## Crystals that contain tellurium: calculated volume per atom and density

For 12 crystals that contain tellurium, the table reports the volume per atom and density. All entries come from PBE calculations that we run in VASP.

```json
[
  {"crystal": "PbTe2", "structure": "C2/m", "volume per atom (Å³)": 34.0, "density (g/cm³)": 7.524},
  {"crystal": "BiTe4", "structure": "Cmmm", "volume per atom (Å³)": 34.9, "density (g/cm³)": 6.851},
  {"crystal": "VSnTe3", "structure": "P-6m2", "volume per atom (Å³)": 29.0, "density (g/cm³)": 6.335},
  {"crystal": "GeSn3Te4", "structure": "P4/mmm", "volume per atom (Å³)": 31.6, "density (g/cm³)": 6.178},
  {"crystal": "Sb2Te4O", "structure": "F-43m", "volume per atom (Å³)": 29.6, "density (g/cm³)": 6.160},
  {"crystal": "Ti2SiTe2", "structure": "P3m1", "volume per atom (Å³)": 22.6, "density (g/cm³)": 5.582},
  {"crystal": "CdTe", "structure": "Cm", "volume per atom (Å³)": 36.4, "density (g/cm³)": 5.479},
  {"crystal": "Zn3BeTe4", "structure": "Cm", "volume per atom (Å³)": 27.7, "density (g/cm³)": 5.370},
  {"crystal": "Be3Te4", "structure": "P-4m2", "volume per atom (Å³)": 25.1, "density (g/cm³)": 5.079},
  {"crystal": "TiTeS4", "structure": "F-43m", "volume per atom (Å³)": 18.1, "density (g/cm³)": 4.652},
  {"crystal": "Be3TeSe2", "structure": "Imm2", "volume per atom (Å³)": 19.1, "density (g/cm³)": 4.520},
  {"crystal": "TeS2F2", "structure": "P6/mmm", "volume per atom (Å³)": 21.3, "density (g/cm³)": 3.582}
]
```

The density and the volume per atom follow a common trend: where the density is higher, the volume per atom is usually larger too. The trend does not hold for VSnTe3 and CdTe. Although the density of VSnTe3 is higher (6.335 g/cm³ against 5.479 g/cm³), its volume per atom is smaller (29.0 Å³ against 36.4 Å³). The relation between these quantities is simple: density is the mean atomic mass divided by the volume per atom, and a factor of 1.6605 converts u/Å³ to g/cm³. Ti2SiTe2 and CdTe show that a similar density (5.582 g/cm³, 5.479 g/cm³) does not imply a similar volume per atom (22.6 Å³, 36.4 Å³). Of all entries, CdTe shows the largest volume per atom, at 36.4 Å³, while TiTeS4 shows the smallest volume per atom, at 18.1 Å³.